Data on crystals of space group P6/mmm: density and volume per atom

For 9 crystals of space group P6/mmm, the density and volume per atom given here were obtained from PBE calculations carried out with VASP 6.6.1. The mean atomic mass needs no calculation of the crystal and is obtained from the formula alone.

| crystal | mean atomic mass (u) | density (g/cm³) | volume per atom (Å³) |
|---|---|---|---|
| TaTlO2 | 104.3 | 9.61 | 18.03 |
| GaSe5 | 77.4 | 3.08 | 41.79 |
| Al5Cl2 | 29.4 | 2.40 | 20.31 |
| Zn2SnO3 | 49.6 | 3.67 | 22.42 |
| Os2Sn | 166.4 | 16.12 | 17.14 |
| PtMo2 | 129.0 | 13.59 | 15.76 |
| TaBr2 | 113.6 | 8.54 | 22.09 |
| ZnCd3Te2 | 109.6 | 5.30 | 34.36 |
| ScIn3Rh | 98.5 | 5.88 | 27.82 |

The volume per atom ranges from 15.76 Å³ for PtMo2 up to 41.79 Å³ for GaSe5. The density and the volume per atom tend to move in opposite directions: where the density is higher, the volume per atom is mostly smaller. ZnCd3Te2 and Al5Cl2 go against this: ZnCd3Te2 has the higher density of the two (5.30 g/cm³ against 2.40 g/cm³), yet its volume per atom is larger (34.36 Å³ against 20.31 Å³). Density is the mean atomic mass over the volume per atom, so ZnCd3Te2 can be denser than Al5Cl2 while having the larger volume per atom only if its atoms are heavier. They are, averaging 109.6 u against 29.4 u. With PBE, calculated volumes are usually a little too large, so the densities are a little too low.